This page gives calculated maximum zone-centre phonon frequency without LO shift, transverse speed of sound and elastic constant C12 for 17 crystals that contain nitrogen. The calculations were done in UPET 0.3.1 at the PET-OMat-S+D3(BJ) level.

```
crystal     structure  max. phonon at Γ, no LO shift (cm⁻¹)  transverse speed of sound (km/s)  C12 (GPa)
Zr3Si3N8          P-6                                   943                             2.279      115.0
YInN2           P-4m2                                   558                             2.341       68.9
YGaN2           P-4m2                                   591                             2.513       58.5
ScInN2          P-4m2                                   583                             2.926       69.6
Sr3NCl3         Pm-3m                                   243                             2.970       11.8
Hf3Si3N8         R-3m                                   898                             3.133      175.2
AlGa2In3N6       P3m1                                   738                             3.406       98.9
YInN2        I4_1/amd                                   498                             3.706       80.7
YInN2            R-3m                                   572                             3.710      102.5
ScGaInN3         P3m1                                   614                             3.772      144.7
ZnSiN2           R-3m                                   734                             3.994      144.4
AlGa4InN6          R3                                   704                             4.135      113.3
InBN2           P-4m2                                   884                             4.136       75.3
Y2Sc2InN5         R3m                                   603                             4.417      105.9
Sc2Al2InN5       R-3m                                   709                             5.257      129.1
SiGe5N8          R-3m                                   836                             5.489      114.7
BN           wurtzite                                  1128                            10.509      157.6
```

On the whole, the elastic constant C12 and the maximum zone-centre phonon frequency without LO shift go up together: a higher elastic constant C12 tends to come with a higher maximum zone-centre phonon frequency without LO shift. ScGaInN3 and InBN2 go the other way. Although the elastic constant C12 of ScGaInN3 (144.7 GPa) is higher than that of InBN2 (75.3 GPa), the maximum zone-centre phonon frequency without LO shift of ScGaInN3 (614 cm⁻¹) is lower than that of InBN2 (884 cm⁻¹). Crystals that contain silicon (4 of them) have a mean maximum zone-centre phonon frequency without LO shift of 853 cm⁻¹, compared with 648 cm⁻¹ for the others. The highest maximum zone-centre phonon frequency without LO shift in the table belongs to BN (1128 cm⁻¹), the lowest maximum zone-centre phonon frequency without LO shift to Sr3NCl3 (243 cm⁻¹).